Calculated Poisson's ratio, transverse speed of sound, elastic constant C13 and elastic constant C33 of crystals of space group I4/mmm

For 9 crystals of space group I4/mmm, the Poisson's ratio, transverse speed of sound, elastic constant C13 and elastic constant C33 were calculated with PBEsol. The calculations were run in Quantum ESPRESSO, and the results are collected in the table.

\begin{tabular}{lrrrr}
\hline
crystal & Poisson's ratio & transverse speed of sound (km/s) & C13 (GPa) & C33 (GPa) \\
\hline
Sc3GaN4 & 0.2184 & 5.41 & 133 & 376.92 \\
YCo2Si2 & 0.2342 & 4.10 & 107 & 256.25 \\
Cs2SnBr4Cl2 & 0.2669 & 1.21 & 8 & 17.34 \\
TiMo2 & 0.3049 & 3.30 & 128 & 345.59 \\
NbPd3 & 0.3162 & 2.90 & 178 & 329.90 \\
Zn3Br4F2 & 0.3269 & 1.89 & 18 & 120.26 \\
TlNi2S2 & 0.3425 & 1.65 & 43 & 65.26 \\
TiW2 & 0.3711 & 2.10 & 168 & 343.09 \\
Al3Ag & 0.3724 & 2.32 & 54 & 165.41 \\
\hline
\end{tabular}

A tendency can be seen for the elastic constant C33 to be higher in crystals whose elastic constant C13 is higher. This does not hold for every pair. NbPd3 has a higher elastic constant C13 than Sc3GaN4 (178 GPa against 133 GPa), but a lower elastic constant C33 (329.90 GPa against 376.92 GPa).